The table lists the maximum zone-centre phonon frequency without LO shift and elastic constant C13 of 13 crystals that contain oxygen, calculated with r2SCAN in VASP.

```
crystal,structure,"max. phonon at Γ, no LO shift (cm⁻¹)",C13 (GPa)
SiO2,rutile,958,195
CoPtO2,R-3m,733,159
TiO2,I4_1/amd,639,151
CuScO2,R-3m,700,106
AlInO3,R3c,701,94
AlCuO2,R-3m,778,91
InAgO2,R-3m,610,87
La2O3,P-3m1,442,86
KNbO3,R3m,592,63
BaPbO2,P4/mmm,299,50
SrCuO2,P4/mmm,517,48
BeSO4,I-4,1107,29
RbBrO3,R3m,793,15
```

The elastic constant C13 of SiO2, 195 GPa, is the maximum of the set. The minimum, 15 GPa, belongs to RbBrO3. Maximum zone-centre phonon frequency without LO shift and elastic constant C13 show no systematic correlation here. Maximum zone-centre phonon frequency without LO shift is almost the same for AlCuO2 and RbBrO3 (778 cm⁻¹, 793 cm⁻¹), whereas their elastic constant C13 values are 91 GPa and 15 GPa.